## Crystals of space group Pm: calculated band gaps

We calculated the band gaps of 12 crystals of space group Pm using HSE06@PBE as implemented in GPAW, and the results are collected in the following table. The geometries were taken from earlier relaxations performed with PBEsol. The mean atomic mass requires no calculation, as it is fixed by the chemical formula.

| crystal | band gap (eV) | mean atomic mass (u) |
|---|---|---|
| AlIn3As4 | 0.8 | 84 |
| Al2Ga2SbAs3 | 1.2 | 67 |
| MgSn3O4 | 1.6 | 56 |
| ZnCd3Se4 | 1.6 | 90 |
| YAlGa2P4 | 1.7 | 47 |
| Zn2CdHgS4 | 1.9 | 72 |
| Mg2ZnCdS2O2 | 2.4 | 40 |
| Al5Ga3In2N10 | 2.6 | 36 |
| Na2H2SO | 4.1 | 16 |
| CsNaH2O2 | 4.2 | 32 |
| TaNb3O10 | 4.5 | 44 |
| Li4H8BrCl3O4 | 6.5 | 14 |

The band gap is largest for Li4H8BrCl3O4 (6.5 eV) and smallest for AlIn3As4 (0.8 eV). Across the table, the mean atomic mass generally runs opposite to the band gap: where the band gap is larger, the mean atomic mass is usually lower.

This trend does not hold for every pair, however. Of Zn2CdHgS4 and MgSn3O4, Zn2CdHgS4 has the larger band gap (1.9 eV against 1.6 eV), yet its mean atomic mass (72 u) is higher than that of MgSn3O4 (56 u). An additional exception appears for TaNb3O10 and Al5Ga3In2N10, where the larger band gap belongs to TaNb3O10 (4.5 eV, as opposed to 2.6 eV) even though the mean atomic mass of TaNb3O10 is higher (44 u compared with 36 u). For the 3 crystals that contain hydrogen, the mean band gap amounts to 4.9 eV, whereas the other crystals have a mean of 2.0 eV.